**Computed change in volume per atom and distance to the site's neighbours of selected selenium-doped crystals**

Listed here are 7 selenium-doped crystals with their change in volume per atom and distance to the site's neighbours. The values were calculated with PET-OMAD-S, using UPET 0.3.1.

```
crystal      crystal structure                      defect  change in volume (%)  mean distance to neighbours (Å)
SiO2                    P3_221  Se-doped, cell of 27 atoms                   7.2                             2.25
Ga3SbAs2                  P3m1  Se-doped, cell of 24 atoms                   0.9                             2.59
In8As5N3                 I-4m2  Se-doped, cell of 32 atoms                   0.4                             2.69
AlInBiP                     Pm  Se-doped, cell of 32 atoms                  -1.4                             2.70
Al2In4Sb5As               P3m1  Se-doped, cell of 36 atoms                  -0.7                             2.70
Ca2AsCl                   P3m1  Se-doped, cell of 36 atoms                   0.3                             2.85
K4Na4AsPCl2                 Pm  Se-doped, cell of 24 atoms                  -0.7                             3.23
```

Crystals with a larger distance to the site's neighbours tend to have a smaller change in volume per atom, although the relation is not strict. One exception is Se-doped Ca2AsCl: its distance to the site's neighbours of 2.85 Å is larger than the 2.70 Å of Se-doped AlInBiP, but its change in volume per atom, 0.3 %, is larger than that of Se-doped AlInBiP, -1.4 %.